**Volumes per atom of crystals of two elements**

The table holds 11 crystals of two elements. It lists their volumes per atom. UPET was used to compute these with PET-OMat-S. The mean atomic mass is a property of the formula. The calculations do not produce it.

| crystal | structure | volume per atom (Å³) | mean atomic mass (u) |
|---|---|---|---|
| MoSi | Cmmm | 14.6 | 62 |
| Si5Sn | P-3m1 | 22.4 | 43 |
| LuGa3 | Cu3Au type | 18.9 | 96 |
| V2O5 | I4/mmm | 16.0 | 26 |
| TiNi | I4/mmm | 13.5 | 53 |
| Si2Pb | Cm | 26.3 | 88 |
| Ca3Pb | Cu3Au type | 33.0 | 82 |
| RhAs2 | P2_1/c | 17.9 | 84 |
| RuMo | P-3m1 | 14.9 | 99 |
| CoPt | R-3m | 13.6 | 127 |
| Hf6O | P-31c | 19.6 | 155 |

The volume per atom does not follow the mean atomic mass in any clear way here. Of all crystals here, Ca3Pb has the largest volume per atom. Its value is 33.0 Å³. The smallest volume per atom is that of TiNi, at 13.5 Å³.